## Computed density and mean nearest-neighbour distance for crystals of space group P-4m2

This table collects PET-MAD-S 1.6 results for the density and mean nearest-neighbour distance of 15 crystals of space group P-4m2. I performed the calculations with UPET 0.3.1. Note on the mass column: these values follow from the formulas and were not computed.

<table>
<tr><th>crystal</th><th>mean atomic mass (u)</th><th>density (g/cm³)</th><th>mean nearest-neighbour distance (Å)</th></tr>
<tr><td>KIn3Sb2Te2</td><td>110.28</td><td>4.64</td><td>2.90</td></tr>
<tr><td>Zn3CdTe4</td><td>102.37</td><td>5.65</td><td>2.67</td></tr>
<tr><td>Mg2SeS</td><td>39.91</td><td>2.71</td><td>2.49</td></tr>
<tr><td>Ni2NCl</td><td>41.71</td><td>5.45</td><td>1.97</td></tr>
<tr><td>NiPd2IrGe2</td><td>101.50</td><td>11.63</td><td>2.42</td></tr>
<tr><td>Si7Ge</td><td>33.65</td><td>2.73</td><td>2.36</td></tr>
<tr><td>ZnSiP2</td><td>38.85</td><td>3.41</td><td>2.30</td></tr>
<tr><td>HfGeO4</td><td>52.52</td><td>8.22</td><td>1.93</td></tr>
<tr><td>TiSnC2</td><td>47.65</td><td>5.41</td><td>2.09</td></tr>
<tr><td>RhIrMo6</td><td>108.85</td><td>11.85</td><td>2.55</td></tr>
<tr><td>Ge3C</td><td>57.48</td><td>5.65</td><td>2.16</td></tr>
<tr><td>Au2PdSn2Sb</td><td>143.26</td><td>10.27</td><td>2.82</td></tr>
<tr><td>RbK3Bi8</td><td>156.22</td><td>7.16</td><td>3.50</td></tr>
<tr><td>Ga2BiSb</td><td>117.55</td><td>6.40</td><td>2.70</td></tr>
<tr><td>Ag2Au2PdSb</td><td>139.64</td><td>10.98</td><td>2.77</td></tr>
</table>

I observe a tendency for the mean atomic mass to increase along with the density, with some exceptions. An exception: HfGeO4 has a higher density than KIn3Sb2Te2 (8.22 g/cm³ against 4.64 g/cm³), yet its mean atomic mass of 52.52 u is lower than the 110.28 u of KIn3Sb2Te2. Although the atoms of KIn3Sb2Te2 are heavier, it is the less dense of the two, because they take up more room: 39.50 Å³ per atom against 10.60 Å³ for HfGeO4. Since density is the mean atomic mass divided by the volume per atom, this larger volume fully accounts for the result. Whether all of these crystals can actually be made is not addressed by the calculations, and some of them exist only on paper.